Listed below are 17 point defects in crystals that contain phosphorus with their defect formation energy and maximum gap near the Fermi level. All values were computed with PBE using VASP.

```
crystal,crystal structure,defect,defect formation energy (eV),max. gap near the Fermi level (eV)
NbPO5,P4/nmm,"O vacancy (next to 1 P), cell of 27 atoms",4.463,2.5
Mg2PCl,P3m1,"Mg vacancy (4-fold site), cell of 35 atoms",3.268,1.7
AlGa3P4,P-4m2,"F interstitial, cell of 33 atoms",-1.776,1.6
CaZnPI,R3m,"Ca-on-Zn antisite, cell of 28 atoms",-2.256,1.5
Al2Ga3InP6,Pm,"In-on-Al antisite (site 1 of 2), cell of 24 atoms",0.941,1.4
Al2AsP,R3m,"As-on-P antisite, cell of 28 atoms",0.261,1.4
B4P3N,Pmm2,"P vacancy (site 2 of 2), cell of 31 atoms",4.793,1.0
Li3PSe2S2,P-42_1m,"Li-on-Se antisite, cell of 32 atoms",0.756,1.0
AlIn5P6,P-4m2,"Al-on-In antisite (site 3 of 3), cell of 24 atoms",-0.716,0.9
GaAlP2,P-4m2,"P-on-Ga antisite, cell of 32 atoms",2.605,0.6
Al7As3P4,R3m,"As vacancy (site 3 of 3), cell of 41 atoms",3.747,0.6
InP,zinc blende,"F interstitial, cell of 33 atoms",-1.881,0.5
AlGa5P6,P3m1,"P-on-Ga antisite (site 2 of 5), cell of 36 atoms",2.603,0.4
Al3GaSbAs2P,Amm2,"Ga-on-Al antisite (next to 2 As and 2 P), cell of 32 atoms",0.358,0.4
Al3GaAs2P2,Pmm2,"P-on-Al antisite (site 2 of 3), cell of 32 atoms",2.789,0.4
Al2Ga5As5P2,R3m,"As vacancy (site 4 of 5), cell of 41 atoms",2.972,0.4
In4As3P,P-43m,"As-on-In antisite, cell of 32 atoms",1.533,0.3
```

The highest defect formation energy in the table belongs to the P vacancy in B4P3N (4.793 eV), the lowest to the Ca-on-Zn antisite in CaZnPI (-2.256 eV). Knowing the maximum gap near the Fermi level of a crystal in this table says little about its defect formation energy.

Defect energies are given for neutral defects, with atoms exchanged with the pure elements.